Here we compare 8 crystals of three elements by their estimated Vickers hardness and isotopically pure lattice thermal conductivity at 300 K. All values come from calculations with PET-OMat-S in UPET 0.3.1.

| crystal | structure | estimated Vickers hardness (GPa) | lattice thermal conductivity at 300 K, single isotopes (W/(m K)) |
|---|---|---|---|
| In6SbP5 | P3m1 | 4 | 8.67 |
| Ga7InSb8 | F-43m | 4 | 14.25 |
| GaAlSb2 | Pmn2_1 | 4 | 24.19 |
| GaAlAs2 | R3m | 6 | 34.43 |
| Al4As3P | R3m | 6 | 47.76 |
| Al6P5N | P31m | 8 | 46.60 |
| Ga6AsN5 | P31m | 13 | 39.98 |
| GaAlN2 | Pmn2_1 | 18 | 120.81 |

The lowest isotopically pure lattice thermal conductivity at 300 K belongs to In6SbP5 (8.67 W/(m K)), the highest isotopically pure lattice thermal conductivity at 300 K to GaAlN2 (120.81 W/(m K)). Crystals with a higher isotopically pure lattice thermal conductivity at 300 K mostly have a higher estimated Vickers hardness as well.

Al4As3P runs against this tendency: its isotopically pure lattice thermal conductivity at 300 K is higher than that of Ga6AsN5 (47.76 W/(m K) against 39.98 W/(m K)), yet its estimated Vickers hardness is lower (6 GPa against 13 GPa). If we average over the 3 crystals that contain nitrogen, we obtain an isotopically pure lattice thermal conductivity at 300 K of 69.13 W/(m K). The remaining crystals give 25.86 W/(m K).